The table below gives the change in volume per atom and distance to the site's neighbours of 8 point defects in crystals that contain antimony, calculated with SevenNet-l3i5+D3(BJ) in SevenNet.

| crystal | crystal structure | defect | change in volume (%) | mean distance to neighbours (Å) |
|---|---|---|---|---|
| SbSI | Pnma | Si-doped, cell of 24 atoms | -0.09 | 2.18 |
| SbI3 | R-3 | Se-doped, cell of 32 atoms | -0.86 | 2.63 |
| In6SbAs5 | Pm | 16.7% Cd | -0.98 | 2.63 |
| BiSb3Se6 | R3m | 4.17% P | -0.86 | 2.70 |
| GaIn7Sb7As | Cm | Sn-doped, cell of 32 atoms | 0.15 | 2.81 |
| AlSb | I-4m2 | 25% Sn, −1.5% biaxial strain in the (001) plane | 4.84 | 2.88 |
| InSb | wurtzite | 25% Te | 2.55 | 2.96 |
| BiSb3Te5Se | R3m | I-doped, cell of 30 atoms | 1.45 | 3.16 |

At 4.84 %, the change in volume per atom of AlSb with 25% Sn exceeds that of every other entry, and at -0.98 %, the change in volume per atom of In6SbAs5 with 16.7% Cd is below all the rest. Crystals with a larger distance to the site's neighbours tend, on the whole, to have a larger change in volume per atom as well. One departure from the trend involves I-doped BiSb3Te5Se and AlSb with 25% Sn. The distance to the site's neighbours is 3.16 Å for I-doped BiSb3Te5Se and 2.88 Å for AlSb with 25% Sn, whereas the change in volume per atom is 1.45 % and 4.84 % respectively, so the change in volume per atom of I-doped BiSb3Te5Se is smaller despite its larger distance to the site's neighbours.